The minimum direct gap, density and volume per atom given below for 9 crystals that contain selenium were obtained from PBEsol+D3(BJ) calculations performed with GPAW 26.7.0.

| crystal | minimum direct gap (eV) | density (g/cm³) | volume per atom (Å³) |
|---|---|---|---|
| Zn2TeSe (R3m) | 0.6 | 5.795 | 24.167 |
| Ga2SeS (P-3m1) | 1.2 | 4.743 | 21.924 |
| CaZn2SeS2 (P3m1) | 1.7 | 3.800 | 22.862 |
| GaSe (R3m) | 0.8 | 5.341 | 23.116 |
| Mg2SeS (P-4m2) | 2.8 | 2.814 | 23.554 |
| AlAgSe2 (I-42d) | 1.2 | 5.202 | 23.366 |
| ZnSe (zinc blende) | 1.4 | 5.525 | 21.692 |
| Al2SeS (P-6m2) | 2.2 | 3.127 | 21.906 |
| Ga8Se5S3 (P3m1) | 1.1 | 4.909 | 22.174 |

- Crystals with a larger minimum direct gap generally have a lower density, although the trend is not without exceptions.
- A comparison of ZnSe and Ga8Se5S3 runs against this tendency. ZnSe has the larger minimum direct gap of the two (1.4 eV against 1.1 eV), while its density (5.525 g/cm³) is higher than that of Ga8Se5S3 (4.909 g/cm³).
- A mean density of 3.879 g/cm³ is found for the 5 crystals that contain sulfur, and a mean of 5.466 g/cm³ for all others.
- Zn2TeSe shows the highest density of all entries, 5.795 g/cm³. At the other end of the range lies Mg2SeS, with 2.814 g/cm³.